### Formation energy and maximum atomic spin moment across crystals that contain nickel

The table below lists the formation energy and maximum atomic spin moment of 12 crystals that contain nickel, calculated with PBEsol in VASP 6.6.1.

```
crystal        structure  formation energy (eV/atom)  max. spin moment of an atom (μB)
InNi3Cu3Sn          Pmm2                      0.2718                              0.13
Co2NiCu8Ag4Rh       P4mm                      0.2188                              1.50
NiAgRh6            P-6m2                      0.2183                              0.91
MnCo2Ni4Ru          Pmm2                      0.0651                              2.86
Fe2Ni          CdI2 type                      0.0644                              2.45
Co3NiRh             Imm2                      0.0486                              1.72
Ni8CO             P4/mmm                      0.0386                              0.62
Fe2CoNi2            P4/m                     -0.0315                              2.58
Mn3Co2Ni4Pt3        P2/m                     -0.0548                              3.23
Ti4FeNiIr2          R-3m                     -0.6639                              0.93
Rb2NiO2           I4/mmm                     -1.1379                              1.19
Ta2NiO6             Cmmm                     -2.3807                              1.52
```

The maximum atomic spin moment ranges from 0.13 μB for InNi3Cu3Sn to 3.23 μB for Mn3Co2Ni4Pt3. Within this table there is no discernible connection between the formation energy and the maximum atomic spin moment.